Results for crystals of space group Cmmm: mean nearest-neighbour distance, density and density of states near the Fermi level

In the table below are the mean nearest-neighbour distance, density and density of states near the Fermi level of 11 crystals of space group Cmmm. These values were not taken from elsewhere but calculated by us with PBE in the unnamed plane-wave code.

| crystal | mean nearest-neighbour distance (Å) | density (g/cm³) | DOS within 0.2 eV of the Fermi level (states/eV per atom) |
|---|---|---|---|
| HfWO4 | 2.04 | 9.659 | 0.76 |
| VSi | 2.48 | 5.047 | 0.73 |
| NbTeO | 2.32 | 6.930 | 0.71 |
| LaNiHgSi | 2.60 | 8.487 | 0.68 |
| ZrMo3N4 | 2.16 | 8.530 | 0.61 |
| TaNbO4 | 2.03 | 7.791 | 0.51 |
| W3Mo | 2.75 | 16.743 | 0.50 |
| TaSeO | 2.24 | 9.094 | 0.49 |
| AlMo | 2.69 | 6.423 | 0.45 |
| ZrTi3N4 | 2.15 | 5.885 | 0.44 |
| BiSbTe2O2 | 2.48 | 6.967 | 0.36 |

No consistent trend links the density of states near the Fermi level to the density across these crystals.